## Maximum lasting d-shell moment and maximum instantaneous d-shell moment of crystals of space group F-43m

For 10 crystals of space group F-43m, the maximum lasting d-shell moment and maximum instantaneous d-shell moment were calculated with PBEsol+DMFT using w2dynamics, and the results are collected in the table below. Each crystal structure was first relaxed with PBEsol, and the calculations were then performed on the relaxed structures. The DMFT results are for the paramagnetic state at 600 K. Unlike the other columns, the mean atomic mass was not calculated. It is fixed by the formula of each crystal.

| crystal | max. lasting moment of a d shell (μB) | mean atomic mass (u) | max. instantaneous moment of a d shell (μB) |
|---|---|---|---|
| TiZnGaIr | 0.03 | 94 | 1.61 |
| TaNbCo4 | 0.23 | 85 | 1.75 |
| ZrTaV4 | 0.28 | 79 | 1.89 |
| MnCoRhGe | 3.64 | 72 | 3.78 |
| TiMnRhGe | 0.12 | 70 | 1.80 |
| Fe2CoGe | 2.46 | 61 | 2.68 |
| CrFeCoGe | 2.25 | 60 | 2.81 |
| Mn2GaCo | 2.59 | 60 | 2.98 |
| Mn2AlCo | 2.38 | 49 | 2.85 |
| MgMn2Co | 3.19 | 48 | 3.43 |

On the whole, the maximum lasting d-shell moment is larger where the maximum instantaneous d-shell moment is larger. The trend does not hold everywhere. Compare TiMnRhGe and TaNbCo4, with a maximum instantaneous d-shell moment of 1.80 μB and 1.75 μB respectively. Although TiMnRhGe has the larger maximum instantaneous d-shell moment, its maximum lasting d-shell moment of 0.12 μB is smaller than the 0.23 μB found for TaNbCo4.

For the 7 crystals that contain cobalt, the mean maximum lasting d-shell moment comes to 2.39 μB. For all other crystals it is 0.14 μB. The maximum lasting d-shell moment ranges from 0.03 μB for TiZnGaIr to 3.64 μB for MnCoRhGe. These results do not show whether each crystal can be made, and a number of them are purely hypothetical.